### Calculated maximum zone-centre phonon frequency without LO shift, mean nearest-neighbour distance and band gap for crystals that contain lithium

Below are maximum zone-centre phonon frequency without LO shift, mean nearest-neighbour distance and band gap of 7 crystals that contain lithium. We calculated them with GPAW at the MS2 level.

| crystal | max. phonon at Γ, no LO shift (cm⁻¹) | mean nearest-neighbour distance (Å) | band gap (eV) |
|---|---|---|---|
| LiGaC (P6_3/mmc) | 694.74 | 2.224 | 1.4 |
| CsLi3S2 (P-3m1) | 682.86 | 2.498 | 3.1 |
| Li3P (P6_3/mmc) | 500.58 | 2.461 | 1.0 |
| Li3Au (Fm-3m) | 379.83 | 2.703 | 0.0 |
| Li3Hg (Fm-3m) | 362.24 | 2.808 | 0.0 |
| LiAgS (half-Heusler) | 262.57 | 2.586 | 0.7 |
| LiAgO (half-Heusler) | 260.62 | 2.314 | 0.0 |

The band gap tends to follow the maximum zone-centre phonon frequency without LO shift. Higher values of one mostly come with higher values of the other. An example against the trend: Li3Au has a maximum zone-centre phonon frequency without LO shift of 379.83 cm⁻¹, LiAgS one of 262.57 cm⁻¹. The band gap of Li3Au is 0.0 eV, which is smaller than 0.7 eV for LiAgS. Compare LiGaC and CsLi3S2. The maximum zone-centre phonon frequency without LO shift is almost equal (694.74 cm⁻¹ and 682.86 cm⁻¹). The band gap is clearly different (1.4 eV and 3.1 eV).